**Calculated change in volume per atom and distance to the site's neighbours, point defects in crystals that contain gallium**

We calculate change in volume per atom and distance to the site's neighbours for 6 point defects in crystals that contain gallium with AM05, running SIESTA, and list the results below.

| crystal | crystal structure | defect | change in volume (%) | mean distance to neighbours (Å) |
|---|---|---|---|---|
| GaSb | wurtzite | 12.5% Te | 1.7 | 2.768 |
| Ga5Pd | I4/mcm | Au-doped, cell of 24 atoms | 1.7 | 2.720 |
| GaInSb2 | Cm | 8.33% Te | 1.5 | 2.855 |
| Ga2AsP | R3m | 12.5% Si | 0.5 | 2.386 |
| AgGaS2 | I-42d | 12.5% Zn | 0.4 | 2.378 |
| Al3Ga2P5 | R3m | 25% Si | −0.9 | 2.303 |

We see a general tendency for a larger change in volume per atom to go with a larger distance to the site's neighbours. Au-doped Ga5Pd and GaInSb2 with 8.33% Te do not fit the tendency. With the larger change in volume per atom (1.7 % against 1.5 %), Au-doped Ga5Pd still has the smaller distance to the site's neighbours (2.720 Å against 2.855 Å). The distance to the site's neighbours spans from 2.303 Å for Al3Ga2P5 with 25% Si to 2.855 Å for GaInSb2 with 8.33% Te.